The following table gives calculated values for the volume per atom, refractive index, band gap and static permittivity of 10 crystals of space group Pm-3m. All values come from r2SCAN calculations performed in the unnamed plane-wave code.

```
crystal  volume per atom (Å³)  long-wavelength refractive index  band gap (eV)  static relative permittivity
K4Br3Cl                  34.9                              1.55          5.212                          5.10
Sr3CaO4                  16.4                              1.88          3.824                         39.16
Cs3RbH4                  31.3                              1.68          2.200                          9.83
Na3ClO                   17.8                              1.63          2.742                         14.80
NaLi3F4                   9.3                              1.39          8.947                         19.39
Mg3ZnO4                   9.4                              1.85          3.050                         12.33
CsRb3F4                  23.7                              1.45          5.911                          7.34
SrCa3O4                  14.7                              1.88          3.901                         18.23
Cs3RbF4                  26.1                              1.49          6.000                          9.77
K4BrCl3                  32.5                              1.52          5.569                          4.97
```

Of all the entries, NaLi3F4 shows the largest band gap (8.947 eV) and Cs3RbH4 the smallest (2.200 eV). As a rule, those crystals whose band gap is larger have a refractive index that is lower. Not every crystal fits. SrCa3O4 has a larger band gap than Na3ClO (3.901 eV against 2.742 eV), but a higher refractive index (1.88 against 1.63).